Distance to the site's neighbours and density of states near the Fermi level of point defects in crystals that contain tungsten: calculated values

Listed below are 18 point defects in crystals that contain tungsten with their distance to the site's neighbours and density of states near the Fermi level. These are calculated values, obtained with PBEsol in VASP.

| crystal | crystal structure | defect | mean distance to neighbours (Å) | DOS within 0.4 eV of the Fermi level (states/eV per atom) |
|---|---|---|---|---|
| WMoSi4 | P2_1/m | 6.25% Bi | 2.75 | 0.18 |
| Al10WMo | P312 | Zn-doped, cell of 36 atoms | 2.77 | 0.20 |
| WMoSi3Ge | P4mm | Ga-doped, cell of 24 atoms | 2.67 | 0.22 |
| WTe2 | – | 4.17% Br, sheet | 2.74 | 0.22 |
| Al5CuWMo | P4/mmm | 10% Ge | 2.75 | 0.25 |
| NbWCN | Pmma | 12.5% Mo | 2.20 | 0.26 |
| RuWO5 | Amm2 | 5% N | 1.83 | 0.28 |
| RuWO4 | Cmmm | 12.5% P | 2.24 | 0.36 |
| WMoN2 | Pmc2_1 | 25% Ta | 2.18 | 0.41 |
| NbWSiC | Pmm2 | 12.5% N | 2.19 | 0.42 |
| Nb2WMoO8 | Pmmm | 6.25% As | 2.30 | 0.44 |
| W3Mo5N8 | P3m1 | 12.5% O | 2.28 | 0.46 |
| TaWMo2 | P2/m | 12.5% Zr | 2.78 | 0.47 |
| W5Mo3 | C2/m | 16.7% Re | 2.72 | 0.56 |
| VWC2 | Pmm2 | 12.5% Cr | 2.10 | 0.57 |
| Nb2W2Mo | Cm | 16.7% Zr | 2.81 | 0.64 |
| Cu5W | P6_322 | 16.7% Nb | 2.61 | 0.64 |
| AlW3C2 | P6_3/mmc | 16.7% Cr | 1.91 | 0.67 |

- The highest density of states near the Fermi level belongs to AlW3C2 with 16.7% Cr (0.67 states/eV per atom), and the lowest density of states near the Fermi level to WMoSi4 with 6.25% Bi (0.18 states/eV per atom).
- In this table, the distance to the site's neighbours and the density of states near the Fermi level do not appear to be related in any clear way.
- Taking separately the 3 crystals that contain silicon, I find a mean density of states near the Fermi level of 0.27 states/eV per atom, compared with 0.43 states/eV per atom for the other crystals.